## Calculated density and volume per atom for crystals that contain molybdenum

The table lists density and volume per atom for 11 crystals that contain molybdenum, calculated with r2SCAN in the unnamed plane-wave code. The column for mean atomic mass is taken from the formula, not from the calculations.

```
crystal	structure	density (g/cm³)	mean atomic mass (u)	volume per atom (Å³)
Sr2MnMoO6	Fm-3m	5.628	42.21	12.5
W2Mo	I4/mmm	16.230	154.54	15.8
TiV2MoN4	P3m1	6.819	37.72	9.2
Ta2InMo	Heusler	13.242	143.17	18.0
MoSn2	I4/mmm	9.487	111.12	19.4
WMo3N4	P6_3mc	10.889	65.96	10.1
CrMoP2	P-3m1	6.532	52.47	13.3
NbMo3	Fm-3m	9.795	95.19	16.1
Ta2HgMo	Heusler	15.377	164.61	17.8
NbRuMo	P3m1	10.229	96.64	15.7
TaMoN2	P-6	11.385	76.23	11.1
```

There is a tendency for the mean atomic mass to be higher in crystals whose density is higher. An exception appears with WMo3N4 (density 10.889 g/cm³, mean atomic mass 65.96 u) and MoSn2 (density 9.487 g/cm³, mean atomic mass 111.12 u): the crystal with the higher density, WMo3N4, has the lower mean atomic mass.

MoSn2 is less dense than WMo3N4 even though its atoms are heavier. The reason is that they take up more room, 19.4 Å³ per atom against 10.1 Å³. No crystal here exceeds the density of W2Mo, which is 16.230 g/cm³, and none falls below that of Sr2MnMoO6, which is 5.628 g/cm³. Averaged over the 3 crystals that contain tantalum, the density is 13.335 g/cm³, against 9.451 g/cm³ for the rest.